Crystals of three elements: band gaps

The rows hold 8 crystals of three elements. Their band gaps are calculated values, obtained with HSEsol in VASP 6.6.1. LDA was used for the relaxation that preceded these calculations. The mean atomic mass is not a calculated result. It follows from the formula.

```
crystal	structure	mean atomic mass (u)	band gap (eV)
YScO3	P3m1	36	5.396
YAlO3	P3m1	33	4.710
BaZrO3	cubic perovskite	55	4.674
K3ICl2	P-6m2	53	4.469
Cs2SnCl6	Fm-3m	66	3.791
BaSnO3	cubic perovskite	61	2.650
K2NiAs2	Cmcm	57	1.371
W2MoSi6	C222	70	0.320
```

At the top for band gap stands YScO3, with 5.396 eV. At the bottom stands W2MoSi6, with 0.320 eV. Sort the rows by band gap, and the mean atomic mass mostly falls.

Compare Cs2SnCl6 with K2NiAs2. The band gap is 3.791 eV for Cs2SnCl6 and 1.371 eV for K2NiAs2. The mean atomic mass is 66 u and 57 u. So Cs2SnCl6 has the larger band gap and yet the higher mean atomic mass. Split the table. The 4 crystals that contain oxygen average 4.357 eV in band gap, the remaining ones 2.488 eV. In band gap, YAlO3 and BaZrO3 are close, at 4.710 eV and 4.674 eV. In mean atomic mass they are far apart, at 33 u and 55 u.